For 15 crystals that contain oxygen, the table gives the band gaps calculated with BLYP in VASP. Relaxation of the structures had been done with PBEsol in advance. No calculation is involved in the mean atomic mass, which is taken from the formula.

<table>
<tr><th>crystal</th><th>mean atomic mass (u)</th><th>band gap (eV)</th></tr>
<tr><td>Lu4ScAl2GaO12 (R3)</td><td>53.0</td><td>4.035</td></tr>
<tr><td>ZrHfO4 (P2_1/c)</td><td>55.6</td><td>3.804</td></tr>
<tr><td>Ba2ZrTiO6 (P4mm)</td><td>51.0</td><td>2.459</td></tr>
<tr><td>Ta2O5 (Pmm2)</td><td>63.1</td><td>2.118</td></tr>
<tr><td>SrTeO3 (P2_1/m)</td><td>52.6</td><td>1.828</td></tr>
<tr><td>ZrHfGe2O8 (Pmm2)</td><td>45.2</td><td>1.170</td></tr>
<tr><td>Ba8Sb4H2O (I4/mmm)</td><td>106.9</td><td>0.616</td></tr>
<tr><td>Ba8Bi4H2O (I4/mmm)</td><td>130.2</td><td>0.540</td></tr>
<tr><td>ZrHfMo2O8 (Pmmm)</td><td>49.1</td><td>0.232</td></tr>
<tr><td>Sr2VGeO6 (P-3m1)</td><td>39.5</td><td>0.000</td></tr>
<tr><td>CuSeO4 (Cmcm)</td><td>34.4</td><td>0.000</td></tr>
<tr><td>SrCaRu2O6 (I-42m)</td><td>42.6</td><td>0.000</td></tr>
<tr><td>CaFeSO (P6_3mc)</td><td>36.0</td><td>0.000</td></tr>
<tr><td>Sr2ZrRuO6 (I4/m)</td><td>46.4</td><td>0.000</td></tr>
<tr><td>FeSeO4 (Cmcm)</td><td>33.1</td><td>0.000</td></tr>
</table>

Mean atomic mass and band gap tend to rise together here: a larger band gap mostly comes with a higher mean atomic mass. Not every pair follows this. For Ba2ZrTiO6, the band gap is larger than for Ba8Bi4H2O (2.459 eV against 0.540 eV), but the mean atomic mass is lower (51.0 u against 130.2 u). A further exception is Lu4ScAl2GaO12: its band gap of 4.035 eV is larger than the 0.616 eV of Ba8Sb4H2O, yet its mean atomic mass, 53.0 u, is lower than that of Ba8Sb4H2O (106.9 u).